## Calculated values of density of states near the Fermi level, maximum shift of a host atom and outward shift of the neighbours for point defects in crystals that contain titanium

We calculated the density of states near the Fermi level, maximum shift of a host atom and outward shift of the neighbours of 9 point defects in crystals that contain titanium with r2SCAN+D3(BJ), running the unnamed code, and the values are set out in the table below.

| crystal | crystal structure | defect | DOS within 0.4 eV of the Fermi level (states/eV per atom) | max. shift of a host atom (Å) | mean outward shift of neighbours (Å) |
|---|---|---|---|---|---|
| TiPt2SnSe8 | P3m1 | Ti-on-Pt antisite (site 1 of 2), cell of 36 atoms | 0.237 | 0.097 | 0.062 |
| Zr3TiTe7Se | P3m1 | Zr vacancy (site 3 of 3), cell of 35 atoms | 0.425 | 0.943 | 0.383 |
| ZrTiInN | P-6m2 | In-on-Ti antisite, cell of 32 atoms | 0.444 | 0.122 | 0.090 |
| ZrTi2N3 | I4/mmm | Ti vacancy, cell of 29 atoms | 0.271 | 0.165 | 0.095 |
| Ti3Al8W | Amm2 | Al-on-Ti antisite (site 3 of 3), cell of 36 atoms | 0.462 | 0.092 | -0.015 |
| ZrTiH2 | Pmmm | Ti vacancy, cell of 31 atoms | 0.542 | 0.113 | -0.097 |
| TiNbS4 | P-6m2 | Ti-on-Nb antisite, cell of 24 atoms | 0.406 | 0.076 | -0.025 |
| TiTaMo2S8 | Pmm2 | Mo vacancy (site 2 of 2), cell of 23 atoms | 0.482 | 0.136 | 0.077 |
| TiNb2PtS8 | P3m1 | Pt-on-S antisite (site 2 of 8), cell of 36 atoms | 0.389 | 0.144 | 0.058 |

Of all the crystals listed, the Zr vacancy in Zr3TiTe7Se had the largest outward shift of the neighbours and the Ti vacancy in ZrTiH2 the smallest. Crystals with a larger outward shift of the neighbours tended to have a larger maximum shift of a host atom as well. This did not hold for the In-on-Ti antisite in ZrTiInN and the Pt-on-S antisite in TiNb2PtS8. The outward shift of the neighbours of the In-on-Ti antisite in ZrTiInN was larger (0.090 Å against 0.058 Å), while its maximum shift of a host atom was smaller (0.122 Å against 0.144 Å).